# Volume per atom, formation energy and density in crystals that contain lanthanum

For 11 crystals that contain lanthanum, the table gives the volume per atom, formation energy and density as calculated with PBE in VASP. Unlike the other columns, the mean atomic mass is not a calculated result but follows from the formula.

| crystal | structure | mean atomic mass (u) | volume per atom (Å³) | formation energy (eV/atom) | density (g/cm³) |
|---|---|---|---|---|---|
| LaNdO3 | P3m1 | 66.23 | 16.0 | -3.379 | 6.88 |
| La2MgO4 | I4/mmm | 52.30 | 13.8 | -3.176 | 6.30 |
| KLaHfTiO6 | F-43m | 50.04 | 13.1 | -3.112 | 6.36 |
| Ba2LaTi3O8 | P4/mmm | 48.94 | 13.6 | -3.041 | 5.97 |
| La2SiPbO6 | I4/m | 60.91 | 13.8 | -2.564 | 7.31 |
| LaCuO2 | R-3m | 58.61 | 18.4 | -2.350 | 5.30 |
| La4Te3N2 | Pnnm | 107.38 | 30.3 | -1.584 | 5.89 |
| La2Pd3IrSi4 | P4mm | 90.16 | 18.4 | -0.950 | 8.13 |
| LaAgTe2 | R-3m | 125.50 | 31.7 | -0.937 | 6.57 |
| LaCu2Sn2 | P4/nmm | 100.68 | 21.9 | -0.469 | 7.62 |
| LiLaNi | P-62m | 68.18 | 20.8 | -0.175 | 5.45 |

The volume per atom ranges from 13.1 Å³ for KLaHfTiO6 to 31.7 Å³ for LaAgTe2. The volume per atom and the mean atomic mass mostly go up together in this table. The tendency fails for LaCuO2 against LaNdO3: the volume per atom of LaCuO2 is larger (18.4 Å³ versus 16.0 Å³), and still its mean atomic mass is lower (58.61 u versus 66.23 u). The 6 crystals that contain oxygen have a mean volume per atom of 14.8 Å³, while the others average 24.6 Å³. PBE usually gives volumes slightly larger than measured ones, and so densities that are slightly too low.